All of the numbers in the following table come from calculations with TPSS, run in VASP 6.6.1. They give the density and maximum atomic spin moment of 12 crystals of three elements.

| crystal | structure | density (g/cm³) | max. spin moment of an atom (μB) |
|---|---|---|---|
| Y3Ni13B2 | P6/mmm | 7.76 | 0.3 |
| CoNiSi2 | Pmm2 | 6.50 | 0.4 |
| Co3Rh3W2 | Amm2 | 13.83 | 0.8 |
| SrTi3O6 | R32 | 4.75 | 1.1 |
| FeNiP | P-62m | 7.54 | 1.4 |
| YMn6Ge6 | P6/mmm | 7.83 | 2.1 |
| YMn6Sn6 | P6/mmm | 8.34 | 2.3 |
| HfVF6 | Fm-3m | 4.23 | 2.6 |
| MnGaNi2 | Heusler | 8.51 | 3.4 |
| Mg2Mn2N | P4/mmm | 4.05 | 3.8 |
| MnGaPt2 | Heusler | 14.52 | 3.8 |
| Mn2Hg2N | Cmmm | 10.02 | 4.0 |

Sorting the table by density leaves the values of maximum atomic spin moment in no recognisable order, so the two appear unrelated in this set. Reading down the column, we find that the maximum atomic spin moment is largest for Mn2Hg2N, at 4.0 μB, and smallest for Y3Ni13B2, at 0.3 μB.